# Crystals of space group P-43m: longitudinal speed of sound, Debye temperature, Poisson's ratio and effective electron mass

All values in the table are calculated results: the longitudinal speed of sound, Debye temperature, Poisson's ratio and effective electron mass of 8 crystals of space group P-43m, obtained with PBEsol in GPAW 26.7.0.

```
crystal,longitudinal speed of sound (km/s),elastic Debye temperature (K),Poisson's ratio,electron mass (mₑ)
Li4Al3GaC4,9.9,980.80,0.13,0.351
Ga3AlAs4,5.1,339.48,0.26,0.047
Hf4Ni4Ge3Sn,5.1,373.39,0.26,0.581
AlGa3Sb4,4.3,262.18,0.26,0.024
Cs4SnS4,2.5,134.67,0.30,0.520
Be3HgS4,5.6,387.53,0.30,0.210
K5Na3S4,4.3,229.25,0.34,0.331
Tl4SnS4,2.2,83.23,0.44,0.367
```

The effective electron mass ranges from 0.024 mₑ for AlGa3Sb4 up to 0.581 mₑ for Hf4Ni4Ge3Sn. Knowing the longitudinal speed of sound of a crystal in this table does not tell us much about its effective electron mass.